Results for crystals of space group Cmmm: Fermi velocity, mean nearest-neighbour distance and density

This table collects calculated values of Fermi velocity, mean nearest-neighbour distance and density for 8 crystals of space group Cmmm. The calculations used r2SCAN+rVV10 as implemented in VASP 6.6.1. The column of mean atomic masses is taken from the formulas rather than computed.

```
crystal,mean Fermi velocity (×10⁵ m/s),mean atomic mass (u),mean nearest-neighbour distance (Å),density (g/cm³)
TaW,6.6,182,2.7687,18.19
NbAg,5.7,100,2.7122,9.66
Nb3Au,4.6,119,2.8049,11.09
NbSi,7.8,60,2.5930,6.36
TaSi,8.9,105,2.5817,11.19
TiMo,4.6,72,2.6577,7.59
ZrHf,3.7,135,3.0850,10.03
Nb3Cu,4.4,86,2.7089,8.55
```

At 18.19 g/cm³, the density of TaW is the highest in the table. At the other end stands NbSi, with 6.36 g/cm³. On the whole, the crystals with the higher mean atomic mass are also those with the higher density. One exception is ZrHf. Its mean atomic mass of 135 u exceeds the 105 u of TaSi, but its density (10.03 g/cm³) is lower than that of TaSi (11.19 g/cm³). The atoms in ZrHf are heavier than those in TaSi. They also occupy more room, 22.32 Å³ per atom against 15.51 Å³. The volume difference is the larger effect, and it makes ZrHf the less dense crystal.